Calculated Fermi velocities of crystals of two elements

For 12 crystals of two elements, the table gives the Fermi velocities. These are calculated values, obtained with PW91 in PySCF. Structures were relaxed with PBE first, and the properties were then calculated on those fixed structures with a different method. The mean atomic mass is not a calculated result. It follows directly from the chemical formula.

| crystal | structure | mean atomic mass (u) | mean Fermi velocity (×10⁵ m/s) |
|---|---|---|---|
| WMo | R-3m | 139.9 | 6.598 |
| GeSb | rock salt | 97.2 | 14.157 |
| ZnTe | NiAs type | 96.5 | 5.092 |
| GeSb | P4/mmm | 97.2 | 11.964 |
| FeTe | NiAs type | 91.7 | 2.920 |
| PtSi | zinc blende | 111.6 | 9.374 |
| GeSb | zinc blende | 97.2 | 4.535 |
| AuBi2 | fluorite | 205.0 | 12.833 |
| NdO | rock salt | 80.1 | 2.960 |
| InBi | P4/nmm | 161.9 | 6.519 |
| FeS | NiAs type | 44.0 | 2.648 |
| NbZn3 | Cu3Au type | 72.3 | 5.400 |

The Fermi velocity spans a range from 2.648 ×10⁵ m/s for FeS up to 14.157 ×10⁵ m/s for GeSb (rock salt), which mark the lowest and highest values in the set. Looking down the table, you will see that a higher Fermi velocity mostly comes with a higher mean atomic mass, although not in every case. There are exceptions, InBi among them. Its mean atomic mass (161.9 u) is higher than that of GeSb (rock salt) (97.2 u), while its Fermi velocity (6.519 ×10⁵ m/s) is lower than that of GeSb (rock salt) (14.157 ×10⁵ m/s). If you separate out the 3 crystals that contain germanium, their mean Fermi velocity comes to 10.219 ×10⁵ m/s. The remaining crystals have a mean of 6.038 ×10⁵ m/s.